Computed band gaps across crystals that contain lithium

So far, 11 crystals that contain lithium have been calculated with vdW-DF2 in SIESTA, and their band gaps are listed in the table. Relaxation of the structures had been done with PBEsol before this step. Mean atomic masses were taken from the formulas, not from the calculations.

| crystal | mean atomic mass (u) | band gap (eV) |
|---|---|---|
| LiCu2F5 (Cmcm) | 28.6 | 0.0 |
| Ba2LiPtAs2 (P-6m2) | 104.4 | 0.0 |
| Ba4LiAuPt2As4 (Imm2) | 120.3 | 0.0 |
| Li2Ga2Se3S (Cm) | 52.8 | 0.0 |
| LiHfGe (I4/mmm) | 86.0 | 0.0 |
| Li2FeO3 (Cmc2_1) | 19.6 | 0.4 |
| NaLiY2Se4 (C2/m) | 65.5 | 1.9 |
| CaLiAlF6 (P-31m) | 20.9 | 2.6 |
| KLi4NbO5 (P-1) | 21.8 | 4.0 |
| CaLiAlF6 (P312) | 20.9 | 7.8 |
| CaLiAlF6 (P-31c) | 20.9 | 7.9 |

With some exceptions, the crystals whose mean atomic mass is higher show a smaller band gap. The trend does not hold for KLi4NbO5 and Li2FeO3. Although KLi4NbO5 has the higher mean atomic mass (21.8 u against 19.6 u), its band gap is larger: 4.0 eV against 0.4 eV. Taking the 3 crystals that contain calcium separately, their mean band gap is 6.1 eV, and that of the others 0.8 eV.